Below are the density and mean nearest-neighbour distance of 10 crystals that contain iron. The values are results of PET-OMat-S calculations carried out with UPET. The column of mean atomic mass is derived from the formula of each crystal rather than calculated.

| crystal | density (g/cm³) | mean atomic mass (u) | mean nearest-neighbour distance (Å) |
|---|---|---|---|
| FePdPt2 (P4/mmm) | 15.5 | 138 | 2.75 |
| Fe4Co (I4/mmm) | 8.1 | 56 | 2.45 |
| Fe2Co3Cu3 (P4mm) | 8.7 | 60 | 2.48 |
| FePd9 (P-6m2) | 11.2 | 101 | 2.72 |
| MnFeCoSi (F-43m) | 7.5 | 49 | 2.42 |
| FeAgP (P-62m) | 7.2 | 65 | 2.49 |
| CaFeSbF (P4/nmm) | 5.4 | 59 | 2.47 |
| FeCoN (Pmn2_1) | 7.8 | 43 | 1.88 |
| CrFe4 (C2/m) | 8.0 | 55 | 2.45 |
| FeB (I4_1/amd) | 6.9 | 33 | 1.97 |

With 2.75 Å, FePdPt2 has the largest mean nearest-neighbour distance in the table, while FeCoN has the smallest, 1.88 Å. There is a tendency for the mean atomic mass to be higher in crystals whose mean nearest-neighbour distance is larger. This does not hold for FeB and FeCoN: FeB has the larger mean nearest-neighbour distance of the two, 1.97 Å compared with 1.88 Å, while its mean atomic mass of 33 u is lower than the 43 u of FeCoN.